# Volume per atom, bulk modulus and heat capacity at 300 K for crystals of space group Pmmm

For 9 crystals of space group Pmmm, the volume per atom, bulk modulus and heat capacity at 300 K were calculated with PET-OMAD-S in UPET. The values are given below.

| crystal | volume per atom (Å³) | bulk modulus (GPa) | isobaric heat capacity at 300 K (J/(K·mol of atoms)) |
|---|---|---|---|
| TaNbW2 | 16.5 | 224.4 | 24.04 |
| TiTaW2 | 16.1 | 207.1 | 24.01 |
| TaW2Mo | 16.0 | 259.1 | 23.81 |
| YScB4 | 10.9 | 165.2 | 17.28 |
| ScHfB4 | 9.8 | 204.0 | 16.51 |
| MgScB4 | 9.6 | 164.2 | 16.36 |
| HfNbB4 | 9.4 | 248.2 | 16.68 |
| HfTiB4 | 9.1 | 234.4 | 15.91 |
| MgTiB4 | 8.9 | 175.4 | 15.53 |

The highest heat capacity at 300 K in the table is found for TaNbW2 (24.04 J/(K·mol of atoms)), the lowest for MgTiB4 (15.53 J/(K·mol of atoms)). The heat capacity at 300 K and the volume per atom tend to increase together. An exception is HfNbB4: its heat capacity at 300 K is higher than that of ScHfB4 (16.68 J/(K·mol of atoms) against 16.51 J/(K·mol of atoms)), yet its volume per atom is smaller (9.4 Å³ against 9.8 Å³). Mean heat capacity at 300 K: 16.38 J/(K·mol of atoms) for the 6 crystals that contain boron, 23.95 J/(K·mol of atoms) for all others.